We calculated the density of states near the Fermi level and work function of 10 films with (100) faces. The method was r2SCAN, and the runs were done in the unnamed code. The geometries were fixed in advance. They had been relaxed with PBEsol.

| crystal | crystal structure | film | DOS within 0.2 eV of the Fermi level (states/eV per atom) | work function (eV) |
|---|---|---|---|---|
| La3Sc(100) | Imm2 | 7.2 Å | 1.511 | 2.78 |
| TaWMo(100) | Fmm2 | 7.9 Å | 0.912 | 4.05 |
| PdPtW(100) | Imm2 | 4.1 Å | 0.890 | 4.93 |
| NiPd2IrGe2(100) | P4/nmm | 3.7 Å | 0.669 | 4.94 |
| Ni4BiAs3(100) | Imm2 | 9.2 Å | 0.428 | 4.75 |
| CoNiSiGe(100) | P2_1 | 13.5 Å | 0.406 | 4.84 |
| NiPdGe2(100) | Pmn2_1 | 7.0 Å | 0.400 | 4.55 |
| MgNi2P(100) | Pnma | 12.8 Å | 0.385 | 3.43 |
| ZrAl3(100) | I4/mmm | 10.0 Å | 0.370 | 4.34 |
| Al2NiPt(100) | P2_1 | 9.5 Å | 0.316 | 4.56 |

Now compare the work function with the density of states near the Fermi level. In this table there is no clear relation between them. In the table, La3Sc(100) has the highest density of states near the Fermi level. That value is 1.511 states/eV per atom. At the other end sits Al2NiPt(100), with 0.316 states/eV per atom.